## Computed volume per atom, density, formation energy and band gap for a set of crystals of space group Amm2

The table below summarises the volume per atom, density, formation energy and band gap of 10 crystals of space group Amm2. All values were obtained from rVV10 calculations performed in the unnamed code.

```
crystal    volume per atom (Å³)  density (g/cm³)  formation energy (eV/atom)  band gap (eV)
AlBPN                    15.793            2.176                       −0.20           0.00
B2AsN                    13.972            3.285                        0.12           0.46
Ge2SeS                   22.941            4.638                       −0.30           0.71
BSbN2                    13.927            4.787                        0.29           0.00
Sn2SeS                   26.852            5.387                       −0.52           0.45
Sn2AsBr                  29.326            5.553                       −0.29           0.00
WMoO6                    12.849            6.071                       −2.17           0.16
Ag2ICl                   25.281            6.209                       −0.46           0.00
ScNbPb2F6                16.516            6.699                       −2.45           0.00
Pb2SeS                   28.443            7.669                       −0.58           0.68
```

In broad terms, the formation energy tends to be lower where the density is higher. One exception is BSbN2 relative to AlBPN. The density is 4.787 g/cm³ for BSbN2 and 2.176 g/cm³ for AlBPN, but the formation energy of BSbN2, 0.29 eV/atom, is higher than the −0.20 eV/atom of AlBPN. Values of the density range from 2.176 g/cm³ for AlBPN to 7.669 g/cm³ for Pb2SeS. Averaged over the 3 crystals that contain boron, the density is 3.416 g/cm³. For the other crystals the mean is 6.032 g/cm³.